We ran PBEsol calculations in VASP on 7 crystals of space group R3m and collected their elastic constant C11, elastic constant C44, elastic constant C33 and mean nearest-neighbour distance in the table below.

\begin{tabular}{lrrrr}
\hline
crystal & C11 (GPa) & C44 (GPa) & C33 (GPa) & mean nearest-neighbour distance (Å) \\
\hline
Na2Li2SeS & 47 & 17.12 & 46 & 2.68 \\
Ga5Sb3P2 & 114 & 32.10 & 128 & 2.47 \\
In4AsP2N & 113 & 25.51 & 139 & 2.41 \\
Si7Ge & 179 & 54.89 & 188 & 2.36 \\
MgZn2CdO4 & 175 & 24.77 & 225 & 1.99 \\
VAlC2 & 285 & 52.61 & 279 & 1.89 \\
ZnGeN2 & 286 & 70.54 & 318 & 1.87 \\
\hline
\end{tabular}

Sort the crystals by mean nearest-neighbour distance and you get exactly the reverse of the order by elastic constant C33, with no exception.